### Calculated values: volume per atom, minimum optical phonon frequency and maximum zone-centre phonon frequency without LO shift of crystals of space group Cmcm

Below are 20 crystals of space group Cmcm with their volume per atom, minimum optical phonon frequency and maximum zone-centre phonon frequency without LO shift. The values come from calculations with MACE-MPA-0, run in MACE. The mean atomic mass was not calculated with the other values. It is taken from the formula.

```
crystal    volume per atom (Å³)  min. optical phonon at Γ (cm⁻¹)  max. phonon at Γ, no LO shift (cm⁻¹)  mean atomic mass (u)
Ti2Nb                      17.5                              −46                                   215                 62.88
Ni2CuSn                    13.3                               85                                   230                 74.91
NiP                        12.2                               91                                   256                 44.83
Cu3Se2S                    19.1                               24                                   263                 63.44
CoPbSO                     18.0                             −170                                   323                 78.55
YbSi                       22.7                               70                                   359                100.57
Li2AgAs                    18.1                               35                                   362                 49.17
AlNi                       12.4                               65                                   385                 42.84
Au2PbP2                    21.7                               12                                   427                132.62
Au2SiP2                    19.9                             −134                                   485                 96.79
Au2GeP2                    20.1                              −62                                   493                105.70
CaNiO2                     13.1                             −120                                   544                 32.69
LaTi2NbO7                  12.7                             −132                                   610                 39.96
Na2TeO4                    16.2                               17                                   772                 33.94
NaSbO3                     11.8                              −86                                   775                 38.55
NaMgPO3                    12.8                             −605                                   794                 21.04
Y3ReO8                     12.7                              −75                                   816                 48.41
WO3                        14.5                              −48                                   866                 57.96
Li4SiO4                     9.5                               91                                   871                 13.32
VNiO3                      14.3                               72                                   940                 31.53
```

The volume per atom is largest for YbSi (22.7 Å³) and smallest for Li4SiO4 (9.5 Å³). Most pairs of crystals follow one pattern. The one with the higher mean atomic mass also has the larger volume per atom.

NiP and VNiO3 go against this. The mean atomic mass of NiP is higher, 44.83 u against 31.53 u. Yet its volume per atom is smaller, 12.2 Å³ against 14.3 Å³. Compare Li2AgAs and Y3ReO8. Their mean atomic mass is almost equal (49.17 u and 48.41 u), but their volume per atom is not (18.1 Å³ and 12.7 Å³). The mean volume per atom is 20.6 Å³ for the 3 crystals that contain gold and 14.8 Å³ for the rest.

A negative entry in this table is an imaginary frequency. Such a frequency shows that this form of the structure is not stable.